**Crystals of space group Pnma that contain oxygen: band gaps**

This table covers 10 crystals of space group Pnma that contain oxygen. Its columns give the band gaps, computed with r2SCAN using VASP. The atoms were not relaxed in these runs. That step had been done before, with PBEsol. The mean atomic mass is the exception among the columns. It follows from the formula alone.

| crystal | mean atomic mass (u) | band gap (eV) |
|---|---|---|
| HfPbO3 | 86.74 | 3.159 |
| SrRuO3 | 47.34 | 0.000 |
| YAlO3 | 32.78 | 6.364 |
| CdSnO3 | 55.82 | 1.575 |
| MgSiO3 | 20.08 | 6.707 |
| BaCO3 | 39.47 | 1.890 |
| ZrGeO3 | 42.37 | 2.383 |
| KClO3 | 24.51 | 6.070 |
| Mg2SiO4 | 20.10 | 5.573 |
| WPO5 | 42.12 | 0.000 |

Put the mean atomic mass next to the band gap. Where the mean atomic mass is higher, the band gap is mostly smaller. Not every pair follows this. For HfPbO3, the mean atomic mass is 86.74 u, above the 42.12 u of WPO5. But the band gap of HfPbO3 is 3.159 eV, which is larger than the 0.000 eV of WPO5.